Effective electron mass and density across crystals of space group F-43m

For 8 crystals of space group F-43m we calculated the effective electron mass and density with PBE in Quantum ESPRESSO 7.5, and the table collects those values.

```
crystal     electron mass (mₑ)  density (g/cm³)
CaZrTiPbO6                 0.7            6.081
SiCO4                      0.6            2.123
BaCaZrTiO6                 0.6            5.099
BaCaYTaO6                  0.6            6.027
BaSrTiSnO6                 0.5            6.027
MgZnAl4O8                  0.4            3.952
MgZnGa4O8                  0.3            5.467
MgZnIn4O8                  0.2            6.102
```

So here the effective electron mass doesn't follow the density in any obvious way. Look at MgZnAl4O8 3.952 g/cm³, MgZnGa4O8 5.467 g/cm³, MgZnIn4O8 6.102 g/cm³. Going down the group, the density rises every time. Among these crystals, MgZnIn4O8 has the highest density, 6.102 g/cm³, while SiCO4 has the lowest, 2.123 g/cm³. If you look at CaZrTiPbO6 and MgZnIn4O8, the density is close, 6.081 g/cm³ versus 6.102 g/cm³, but the effective electron mass is 0.7 mₑ versus 0.2 mₑ, which is a clear difference.